We calculated the density, volume per atom and formation energy of 9 crystals that contain gallium with PBEsol in the unnamed plane-wave code, and the table collects the results. The mean atomic mass was obtained from the chemical formula rather than from the calculations.

```
crystal               density (g/cm³)  mean atomic mass (u)  volume per atom (Å³)  formation energy (eV/atom)
GaAgO2 (P3m1)                     7.6                  52.4                  11.5                       -1.22
LaY2GaO6 (P3m1)                   6.1                  48.2                  13.1                       -2.95
Ti6GaSn (P-6m2)                   5.9                  59.5                  16.6                       -0.34
ScGa2 (cubic Laves)               6.0                  61.5                  16.9                       -0.57
ScGaCu2S4 (I-42m)                 4.0                  46.3                  19.2                       -0.90
GaCdCuS3 (Cc)                     4.7                  57.0                  20.2                       -0.60
AlGa3SbP3 (Pmm2)                  4.2                  56.4                  22.1                       -0.33
K2Ga3Cd3 (R3m)                    5.5                  78.1                  23.5                        0.13
Ga4In4Bi4SbAs3 (R3m)              6.5                 120.0                  30.9                        0.01
```

A higher mean atomic mass tends to go with a higher formation energy in this table. The tendency does not hold for ScGa2 and AlGa3SbP3. Although ScGa2 has the higher mean atomic mass, 61.5 u compared with 56.4 u, its formation energy of -0.57 eV/atom is lower than the -0.33 eV/atom of AlGa3SbP3. Among these crystals, LaY2GaO6 has the lowest formation energy, -2.95 eV/atom, while that of K2Ga3Cd3 is highest, 0.13 eV/atom.